## Computed maximum zone-centre phonon frequency without LO shift, bulk modulus, formation energy and shear modulus across crystals of space group C2/m

Calculated values of maximum zone-centre phonon frequency without LO shift, bulk modulus, formation energy and shear modulus are given for 9 crystals of space group C2/m. The calculations used PBEsol in the unnamed plane-wave code.

```
crystal     max. phonon at Γ, no LO shift (cm⁻¹)  bulk modulus (GPa)  formation energy (eV/atom)  shear modulus (GPa)
Ba5SeS4                                    210.6                  45                     −2.1395                   25
CdPb5S6                                    243.3                  61                     −0.5506                   28
Ti6Al5Ga                                   339.7                 122                     −0.4333                   72
Mg5Zn2O7                                   569.7                 165                     −2.3722                  106
WMo5N6                                     633.2                 387                     −0.5655                  244
Sc3Al2GaN6                                 669.0                 219                     −1.3658                  162
SiSn3O8                                    775.1                 206                     −1.9293                  106
Sr2Nb2O7                                   851.9                  83                     −2.9415                   23
ZnCd2C3N6                                 2024.2                 105                      0.0394                   27
```

In this table the shear modulus and the formation energy show no clear relation.